**Table of mean nearest-neighbour distance and band gap for crystals of space group Fd-3m that contain oxygen**

Here 15 crystals of space group Fd-3m that contain oxygen are compared by their mean nearest-neighbour distance and band gap, each value calculated with PBEsol as implemented in the unnamed plane-wave code.

```
crystal,mean nearest-neighbour distance (Å),band gap (eV)
Fe3O4,1.92,0.00
Sn2Sb2O7,2.12,1.99
Mn3O4,1.95,0.00
Lu2Hf2O7,2.11,2.48
Y2Zr2O7,2.12,2.76
La2Sn2O7,2.15,2.85
SnO2,1.91,1.61
La2Zr2O7,2.16,3.89
CsOs2O6,2.04,0.00
La2Ti2O7,2.05,2.90
Lu2Mn2O7,1.95,1.17
Co3O4,1.90,0.19
Ti2Sb2O7,2.03,1.93
Hf2Sb2O7,2.13,2.16
Lu2Zr2O7,2.12,2.20
```

As a rule, though not without exceptions, a larger band gap goes together with a larger mean nearest-neighbour distance in this table. Against the tendency, La2Ti2O7 combines a larger band gap than Hf2Sb2O7 (2.90 eV against 2.16 eV) with a mean nearest-neighbour distance that is smaller (2.05 Å against 2.13 Å). Of all entries, La2Zr2O7 shows the largest mean nearest-neighbour distance (2.16 Å), while Co3O4 shows the smallest (1.90 Å).